# Crystals that contain iron: degree of spin polarisation near the Fermi level, net spin moment per atom and density of states near the Fermi level

The table lists 6 crystals that contain iron with their degree of spin polarisation near the Fermi level, net spin moment per atom and density of states near the Fermi level. I calculated all values with PBE+U in VASP. I used structures that had already been relaxed with PBE.

| crystal | degree of spin polarisation (%) | net moment per atom (μB) | DOS within 0.2 eV of the Fermi level (states/eV per atom) |
|---|---|---|---|
| Mn3Fe2O5 (R-3m) | 98.61 | 2.3 | 0.37 |
| SrCaFe2O4 (I4/mmm) | 53.96 | 1.0 | 0.05 |
| Cr2FeAuO4 (C2/m) | 51.48 | 1.2 | 0.36 |
| La2VFeO6 (P4/mmm) | 50.57 | 0.7 | 0.17 |
| La2AlFeS6 (P4/mmm) | 34.87 | 0.5 | 0.14 |
| La2AlFeSe6 (P4/mmm) | 13.07 | 0.4 | 0.26 |

- I see a tendency for a higher degree of spin polarisation near the Fermi level to go with a larger net spin moment per atom. It is not without exceptions.
- SrCaFe2O4 and Cr2FeAuO4 do not fit the tendency. With 53.96 % against 51.48 %, SrCaFe2O4 has the higher degree of spin polarisation near the Fermi level, while its net spin moment per atom of 1.0 μB is smaller than the 1.2 μB of Cr2FeAuO4.
- The net spin moment per atom is largest for Mn3Fe2O5 and smallest for La2AlFeSe6, at 2.3 μB and 0.4 μB respectively.